## Crystals that contain nitrogen, calculated formation energy, density and volume per atom

This table holds calculated formation energy, density and volume per atom for 9 crystals that contain nitrogen. The method is HSE06, and the program is the unnamed code.

| crystal | formation energy (eV/atom) | density (g/cm³) | volume per atom (Å³) |
|---|---|---|---|
| TaNbN2 (Pbcm) | -1.24 | 11.962 | 10.48 |
| Ta7NbN8 (P-6m2) | -1.21 | 14.559 | 10.49 |
| Ca3ZrHf2N6 (C2/m) | -1.63 | 6.916 | 13.05 |
| W3MoN4 (P-6m2) | -0.09 | 14.597 | 10.00 |
| TiMoN (Imma) | -0.85 | 7.430 | 11.76 |
| Ti2RuMoN2 (Imm2) | -0.85 | 7.804 | 11.38 |
| Nb5C2N3 (P-6m2) | -0.89 | 8.079 | 10.91 |
| Ti2N2O (Cmc2_1) | -1.97 | 2.865 | 16.20 |
| ZrTiNbN3 (Imm2) | -1.55 | 7.150 | 10.61 |

The volume per atom is mostly smaller where the density is higher. Ti2RuMoN2 and ZrTiNbN3 break the pattern. The density of Ti2RuMoN2 is higher (7.804 g/cm³ against 7.150 g/cm³), but its volume per atom is larger (11.38 Å³ against 10.61 Å³).

Density is mean atomic mass over volume per atom. For Ti2RuMoN2 the larger volume per atom is outweighed by heavier atoms (53.46 u against 45.67 u for ZrTiNbN3), so Ti2RuMoN2 is the denser of the two. The largest volume per atom belongs to Ti2N2O (16.20 Å³), the smallest to W3MoN4 (10.00 Å³). Mean volume per atom: 10.62 Å³ for the 4 crystals that contain niobium, 12.48 Å³ for the rest.